Computed mean nearest-neighbour distance and minimum direct gap of crystals that contain silicon

All values in the table come from PBE calculations in VASP 6.6.1, and they cover the mean nearest-neighbour distance and minimum direct gap of 9 crystals that contain silicon.

| crystal | mean nearest-neighbour distance (Å) | minimum direct gap (eV) |
|---|---|---|
| SiSn3O8 (R-3) | 1.9225 | 1.1 |
| Si3SnO8 (P3) | 1.6492 | 3.3 |
| CdCu2SiTe4 (I-42m) | 2.6220 | 0.3 |
| SiCO4 (P-3m1) | 1.4640 | 1.7 |
| HfSiN2O (Cc) | 1.7340 | 3.8 |
| NaSi (I4_1/acd) | 2.6134 | 0.9 |
| MgSc2SiO6 (P-6m2) | 1.8897 | 2.1 |
| Mg2SiCO6 (R32) | 1.5668 | 4.5 |
| MgSiAs2 (Pna2_1) | 2.4343 | 1.5 |

Where the minimum direct gap is larger, the mean nearest-neighbour distance tends to be smaller. Against this, HfSiN2O has a larger minimum direct gap than SiCO4 (3.8 eV against 1.7 eV), while its mean nearest-neighbour distance is larger: 1.7340 Å against 1.4640 Å.